Listed here are 9 crystals of three elements together with their densities of states near the Fermi level. The calculations used LDA as implemented in GPAW. The calculations start from structures already relaxed with r2SCAN+D3(BJ). The mean atomic mass is not a calculated result. It follows from the formula.

| crystal | structure | DOS within 0.2 eV of the Fermi level (states/eV per atom) | mean atomic mass (u) |
|---|---|---|---|
| PtSeS | P-3m1 | 0.10 | 102 |
| VWS4 | Cm | 0.49 | 61 |
| VSnSe4 | P2/m | 0.64 | 81 |
| AuBiH4 | Cmmm | 0.25 | 68 |
| ZrPtSe4 | P2/m | 0.08 | 100 |
| TaWS4 | P-6m2 | 0.41 | 82 |
| GeSnSe4 | P2/m | 0.19 | 85 |
| Pt2Se3S | Pm | 0.16 | 110 |
| ZrSnSe4 | P2/m | 0.29 | 88 |

As a rule, the entries with a higher density of states near the Fermi level are those with a lower mean atomic mass. The trend does not hold for TaWS4 and AuBiH4. Although the density of states near the Fermi level of TaWS4 is higher (0.41 states/eV per atom versus 0.25 states/eV per atom), its mean atomic mass is higher (82 u versus 68 u). The mean density of states near the Fermi level is 0.11 states/eV per atom among the 3 crystals that contain platinum and 0.38 states/eV per atom among the others.